Mean nearest-neighbour distance and density of crystals that contain zirconium

These 10 crystals that contain zirconium are listed with their mean nearest-neighbour distance and density, which we calculated with PET-OMAD-S in UPET. No calculation is needed for the mean atomic mass, since the formula fixes it.

| crystal | structure | mean nearest-neighbour distance (Å) | density (g/cm³) | mean atomic mass (u) |
|---|---|---|---|---|
| LiZr2Sb3 | P-4m2 | 2.87 | 6.95 | 92 |
| Zr4In2BO | P-3m1 | 2.50 | 7.15 | 78 |
| ZrTaC2 | P-4m2 | 2.10 | 8.28 | 74 |
| Zr2SiGe | Immm | 2.73 | 6.51 | 71 |
| ZrTi | P-6m2 | 2.92 | 5.91 | 70 |
| Zr3Nb3C4 | P3m1 | 2.20 | 6.97 | 60 |
| ZrTiMo2Si4 | Pm | 2.50 | 6.25 | 55 |
| ZrTi5 | P-62m | 2.88 | 5.17 | 55 |
| Zr3NbC4 | R-3m | 2.29 | 7.04 | 52 |
| ZrSn3O8 | R-3 | 2.07 | 7.07 | 48 |

On the whole, the crystals with a higher density are the ones with a smaller mean nearest-neighbour distance. Zr4In2BO breaks this: its density is higher than that of Zr3Nb3C4, 7.15 g/cm³ against 6.97 g/cm³, yet its mean nearest-neighbour distance is larger, 2.50 Å against 2.20 Å.

A further case that does not fit is LiZr2Sb3 against ZrTiMo2Si4. Here LiZr2Sb3 has the higher density, 6.95 g/cm³ to 6.25 g/cm³, but its mean nearest-neighbour distance is larger, 2.87 Å to 2.50 Å. LiZr2Sb3 and Zr3Nb3C4 match in density, 6.95 g/cm³ to 6.97 g/cm³, yet differ clearly in mean nearest-neighbour distance, 2.87 Å to 2.20 Å. The largest mean nearest-neighbour distance belongs to ZrTi, at 2.92 Å, and the smallest mean nearest-neighbour distance to ZrSn3O8, at 2.07 Å.